## Ionisation energy, band gap and mean nearest-neighbour distance for a set of films with (110) faces

For 17 films with (110) faces, the ionisation energy, band gap and mean nearest-neighbour distance were calculated with PBEsol, using the unnamed code. The values are collected below.

```
crystal         crystal structure                     film  ionisation energy (eV)  band gap (eV)  mean nearest-neighbour distance (Å)
LiCl(110)               rock salt                    8.9 Å                   6.598           5.06                               2.4284
KF(110)                 rock salt                   15.0 Å                   5.636           4.82                               2.5922
GaPO4(110)                 C222_1                    5.0 Å                   8.361           4.46                               1.5959
Lu2Si2O7(110)                C2/m                   15.8 Å                   6.625           4.10                               1.7304
YTaO4(110)                   C2/c                    9.5 Å                   5.342           3.82                               1.9563
ThCl4(110)               I4_1/amd                   14.9 Å                   8.158           3.69                               2.6812
PaYO4(110)               I4_1/amd                    3.8 Å                   5.391           3.05                               2.1380
GaN(110)              zinc blende                    9.5 Å                   5.839           1.59                               1.9041
Cs2PtBr6(110)               Fm-3m                   11.3 Å                   6.297           1.33                               2.7369
MgZnO2(110)                P4/mmm                    8.5 Å                   4.559           1.28                               2.1069
ScGa2N3(110)                    –  10 Å, Sc at the surface                   3.219           1.19                               1.9512
K2O(110)             antifluorite                    6.7 Å                   2.555           1.05                               2.6623
SnPbSe2(110)                    –   9 Å, Sn at the surface                   4.947           0.86                               2.8143
GaP(110)              zinc blende                   13.5 Å                   5.305           0.84                               2.3386
Pb4TeSe2S(110)               P4mm                    9.2 Å                   4.390           0.47                               2.8708
Hf2SO3(110)                     –   11 Å, S at the surface                   4.146           0.25                               2.1184
Ga2AsP(110)                 I-42d                    5.9 Å                   5.184           0.21                               2.3651
```

The band gap is largest for LiCl(110) (5.06 eV) and smallest for Ga2AsP(110) (0.21 eV). Sorting by ionisation energy roughly sorts by band gap as well, in the same direction.

One case against the tendency: Ga2AsP(110) has an ionisation energy of 5.184 eV and ScGa2N3(110) one of 3.219 eV, but the band gap of Ga2AsP(110) (0.21 eV) is smaller than that of ScGa2N3(110) (1.19 eV). Compare YTaO4(110) and GaP(110). Their ionisation energies nearly match (5.342 eV against 5.305 eV), while their band gaps are clearly apart (3.82 eV against 0.84 eV).